The following table collects the calculated minimum optical phonon frequency, maximum zone-centre phonon frequency without LO shift and density of 9 crystals of space group P3m1. The calculations were carried out in MACE at the MACE-MPA-0+D3(BJ) level.

```
crystal	min. optical phonon at Γ (cm⁻¹)	max. phonon at Γ, no LO shift (cm⁻¹)	density (g/cm³)
YInO3	111.0	490.40	6.3
CaMg2BiP	103.0	303.96	4.4
MgZnCdS3	39.4	365.97	3.7
ZnHgSeS	31.5	290.77	6.4
MgZnCdSe3	30.4	309.21	4.7
MgZnCdTe3	24.1	261.99	5.0
HgCdTe2	22.2	137.22	6.7
HfSnSe2S2	15.4	316.94	6.1
K2NaNb3S9	-77.9	467.69	3.2
```

The highest minimum optical phonon frequency in the table belongs to YInO3, with 111.0 cm⁻¹, and the lowest to K2NaNb3S9, with −77.9 cm⁻¹. No systematic dependence of the maximum zone-centre phonon frequency without LO shift on the minimum optical phonon frequency can be discerned among the crystals listed.

A mean minimum optical phonon frequency of 2.1 cm⁻¹ is found for the 4 crystals that contain sulfur, and one of 58.1 cm⁻¹ for the rest. Descending the group in the series MgZnCdS3 39.4 cm⁻¹, MgZnCdSe3 30.4 cm⁻¹, MgZnCdTe3 24.1 cm⁻¹, the minimum optical phonon frequency drops from each member to the next. Following the usual convention, an imaginary frequency is entered in the table as a negative number, and any such entry indicates that the structure in this form is not stable.